Crystals that contain selenium compared by volume per atom and formation energy

Tabulated are calculated volume per atom and formation energy (MS2, VASP) for 9 crystals that contain selenium.

```
crystal              volume per atom (Å³)  formation energy (eV/atom)
Hg5Te2Se2S (Imm2)                    30.6                       -0.15
BiSeI (Pnma)                         33.8                       -0.47
BiSeBr (Pnma)                        31.4                       -0.59
AlAgSe2 (I-42d)                      24.3                       -0.63
MgHgSe2 (P6_3mc)                     27.7                       -0.76
Al2Ag2SeS3 (C2)                      21.8                       -0.76
Mg3SnTe2Se2 (Pmmm)                   24.9                       -0.84
Bi2SeO2 (I4/mmm)                     18.3                       -1.08
Mg4HfTiSe8 (P222_1)                  24.0                       -1.27
```

Where the formation energy is higher, the volume per atom is usually larger too. AlAgSe2 and MgHgSe2 run against this trend. The formation energy of AlAgSe2 is higher (-0.63 eV/atom against -0.76 eV/atom), but its volume per atom is smaller (24.3 Å³ against 27.7 Å³). BiSeI has the largest volume per atom (33.8 Å³), Bi2SeO2 the smallest (18.3 Å³).